What you see in the table are the shear modulus, bulk modulus and maximum zone-centre phonon frequency without LO shift of 11 crystals of space group Imma, calculated with MACE-MPA-0 using MACE.

| crystal | shear modulus (GPa) | bulk modulus (GPa) | max. phonon at Γ, no LO shift (cm⁻¹) |
|---|---|---|---|
| TiMoN | 90.99 | 224 | 520 |
| FePdB2 | 54.39 | 199 | 592 |
| Zr2SiN4 | 70.92 | 182 | 660 |
| ScPdRu | 43.99 | 145 | 268 |
| ScInCdO4 | 46.73 | 129 | 579 |
| ZnCdSnO4 | 49.69 | 125 | 562 |
| ZrCrAgS4 | 21.76 | 77 | 347 |
| LaMnFe | 17.21 | 77 | 176 |
| TiSnS4 | 23.88 | 46 | 322 |
| HfSnS4 | 23.74 | 42 | 325 |
| ZrSnS4 | 22.74 | 40 | 314 |

The maximum zone-centre phonon frequency without LO shift and the shear modulus mostly go up together here. Where the maximum zone-centre phonon frequency without LO shift is higher, the shear modulus is usually higher too. Not every pair fits. For ZrCrAgS4 the maximum zone-centre phonon frequency without LO shift is 347 cm⁻¹ and for ScPdRu it is 268 cm⁻¹, so ZrCrAgS4 is ahead there. Its shear modulus, however, is lower: 21.76 GPa for ZrCrAgS4, 43.99 GPa for ScPdRu. If you scan the maximum zone-centre phonon frequency without LO shift column, the top value belongs to Zr2SiN4 with 660 cm⁻¹ and the bottom value to LaMnFe with 176 cm⁻¹. The maximum zone-centre phonon frequency without LO shift in TiSnS4 322 cm⁻¹, ZrSnS4 314 cm⁻¹, HfSnS4 325 cm⁻¹, where one element steps down its group, neither increases nor decreases throughout.